**Band gaps of crystals that contain zinc**

For 13 crystals that contain zinc, the table gives the band gaps as calculated with PBE+D3(BJ) using CP2K. Before these calculations, the structures had been relaxed with PBE. The column of mean atomic mass is taken from the formula of each crystal.

| crystal | mean atomic mass (u) | band gap (eV) |
|---|---|---|
| ZnHgSe2 (P3m1) | 106.0 | 0.000 |
| Cs2Zn3N2O (P6/mmm) | 63.2 | 0.000 |
| Na2Zn (I4/mcm) | 37.1 | 0.000 |
| Mg3Zn2O5 (Immm) | 28.4 | 2.468 |
| Zn2CdSe3 (P3m1) | 80.0 | 0.665 |
| MgZn3O4 (R-3m) | 35.6 | 1.385 |
| MgZn4S5 (R3m) | 44.6 | 2.107 |
| Li2ZnCdP2 (P-4m2) | 42.3 | 0.909 |
| Mg2Zn4Se5S (P3m1) | 61.4 | 1.426 |
| MgZnO2 (Pm) | 30.4 | 2.156 |
| Zn5TeSe2S2 (I-4m2) | 67.7 | 0.978 |
| ZnGeN2 (Pna2_1) | 41.5 | 1.736 |
| MgZnHg2Te2Se2 (Pmm2) | 113.0 | 0.000 |

The 6 crystals that contain magnesium have a mean band gap of 1.590 eV. The others average 0.613 eV. In most cases, a crystal with a larger band gap has a lower mean atomic mass. One exception is Zn5TeSe2S2. It has a larger band gap than Na2Zn, 0.978 eV against 0.000 eV, but a higher mean atomic mass, 67.7 u against 37.1 u. A further exception: MgZn4S5 has a larger band gap than MgZn3O4 (2.107 eV against 1.385 eV), while the mean atomic mass of MgZn4S5 (44.6 u) is higher than that of MgZn3O4 (35.6 u).